Mean nearest-neighbour distance and bulk modulus calculated for crystals that contain molybdenum

PET-OMat-S calculations with UPET were performed for 16 crystals that contain molybdenum, and the resulting mean nearest-neighbour distance and bulk modulus are given in the table. The mean atomic mass column is determined by the formula of each crystal, not by the calculations.

```
crystal     structure  mean nearest-neighbour distance (Å)  mean atomic mass (u)  bulk modulus (GPa)
W2MoO9           Cmmm                                1.920                  50.6                 164
Ta2MoC3         P-3m1                                2.216                  82.3                 315
InFeMo           I4mm                                2.604                  88.9                 133
AgMo             Cmmm                                2.658                 101.9                 163
MnMo3            R-3m                                2.662                  85.7                 229
Hf2WMoN4         P4mm                                2.183                  86.6                 289
CrMoN2          P-3m1                                2.082                  44.0                 269
W5MoN6          P-6m2                                2.193                  91.6                 362
ZrHf2MoC4        C2/m                                2.264                  74.0                 251
NbMo3          P4/mmm                                2.769                  95.2                 231
Fe2WMoO8           P2                                1.907                  43.3                 130
HfTiMo2Si4       C2/m                                2.536                  66.3                 158
Mn3PdIrMo3         Pm                                2.536                  93.9                 193
IrRu2MoO8        Cmm2                                1.974                  51.5                 233
Ir2WMoO8          P-1                                2.007                  66.0                 229
ZrTi2MoC4        C2/m                                2.179                  41.4                 257
```

For the crystals considered here, bulk modulus and mean nearest-neighbour distance vary largely independently of each other.

Calculations of this kind do not indicate whether all of the listed crystals can be prepared, and some have been proposed only in theory.